The table lists the minimum direct gaps of 14 crystals that contain gallium, calculated with HSE06@PBE in GPAW. All crystal structures used here come from an earlier relaxation with PBE. Unlike the other columns, the mean atomic mass follows directly from the formula.

| crystal | structure | mean atomic mass (u) | minimum direct gap (eV) |
|---|---|---|---|
| YGa6InN8 | P-42m | 45.9 | 2.318 |
| GaHgTeSe | C2 | 119.2 | 1.701 |
| AlGaO3 | Cm | 28.9 | 4.866 |
| LaYGa2O6 | R32 | 46.3 | 5.069 |
| GaAlN2 | I4_1/amd | 31.2 | 3.158 |
| Al2GaBP4 | Pm | 32.3 | 1.663 |
| Al3GaAs3P | Cm | 50.8 | 2.150 |
| AlGa3O6 | R3 | 33.2 | 4.849 |
| Al8GaInSb10 | Cm | 80.9 | 1.358 |
| Ga2CdO4 | spinel | 45.1 | 3.079 |
| SrYGaO4 | I4mm | 44.3 | 5.700 |
| Al5GaP6 | P31m | 32.5 | 2.906 |
| Lu2AlGaO6 | Cm | 54.3 | 5.209 |
| Al2GaP3 | Imm2 | 36.1 | 2.659 |

Within this set, mean atomic mass and minimum direct gap appear unrelated. With almost equal mean atomic masses, 45.1 u for Ga2CdO4 and 44.3 u for SrYGaO4, the two still differ clearly in minimum direct gap: 3.079 eV against 5.700 eV.